## Films that contain indium and their calculated work function and surface energy

The work function and surface energy of 16 films that contain indium are listed in the table below. All values were calculated at the r2SCAN level with GPAW.

```
crystal	crystal structure	film	work function (eV)	surface energy (J/m²)
Al2In(11-20)	CdI2 type	7.5 Å	3.97	0.5
Li2InNi(110)	F-43m	4.3 Å	3.60	0.8
GaIn2Sb2As(010)	Imm2	11.4 Å	4.37	0.3
InNi3Bi(11-20)	P-6m2	8.5 Å	4.42	0.9
InAg3(111)	Cu3Au type	4.8 Å	4.33	0.7
In2Ge(110)	antifluorite	4.8 Å	4.37	0.5
ScInAu2(110)	Heusler	4.7 Å	4.20	1.0
Lu2InPd2(100)	P4/mbm	11.4 Å	3.36	1.4
InAgSn(11-20)	P3m1	8.7 Å	4.24	0.4
InN(001)	rock salt	14.0 Å	4.29	1.0
In2AsP(11-20)	R-3m	3.9 Å	4.68	0.5
Sc2AlIn2N5(100)	C2/m	4.6 Å	5.02	2.6
In3Pd2(11-20)	P-3m1	4.5 Å	4.42	0.9
LiIn(110)	CsCl type	18.9 Å	3.57	0.4
YScInN3(100)	C2/m	4.9 Å	3.09	2.8
In3AsP2(100)	I4/mmm	7.8 Å	4.92	0.6
```

Within this set, the surface energy and the work function appear to be unrelated.